Calculations with PBE in FLEUR MaX-R8.1 were carried out for 6 crystals that contain oxygen. The resulting densities of states near the Fermi level are summarized in the table. Prior to these calculations, the structures were relaxed with PBEsol. It should be kept in mind that the mean atomic mass follows from the formula and is not a calculated result.

```json
[
  {"crystal": "PtO2", "structure": "P4_2/mnm", "DOS within 0.2 eV of the Fermi level (states/eV per atom)": 0.47, "mean atomic mass (u)": 75.7},
  {"crystal": "LaO", "structure": "rock salt", "DOS within 0.2 eV of the Fermi level (states/eV per atom)": 0.50, "mean atomic mass (u)": 77.5},
  {"crystal": "Hf2NbO6", "structure": "P-3m1", "DOS within 0.2 eV of the Fermi level (states/eV per atom)": 0.68, "mean atomic mass (u)": 60.7},
  {"crystal": "NaCoO2", "structure": "Pmmn", "DOS within 0.2 eV of the Fermi level (states/eV per atom)": 0.74, "mean atomic mass (u)": 28.5},
  {"crystal": "Fe2SeO", "structure": "R-3m", "DOS within 0.2 eV of the Fermi level (states/eV per atom)": 0.87, "mean atomic mass (u)": 51.7},
  {"crystal": "CeMnSbO", "structure": "P4/nmm", "DOS within 0.2 eV of the Fermi level (states/eV per atom)": 1.23, "mean atomic mass (u)": 83.2}
]
```

The highest density of states near the Fermi level in the table is found for CeMnSbO (1.23 states/eV per atom), and the lowest density of states near the Fermi level for PtO2 (0.47 states/eV per atom). A clear correlation between density of states near the Fermi level and mean atomic mass is not found in the present data.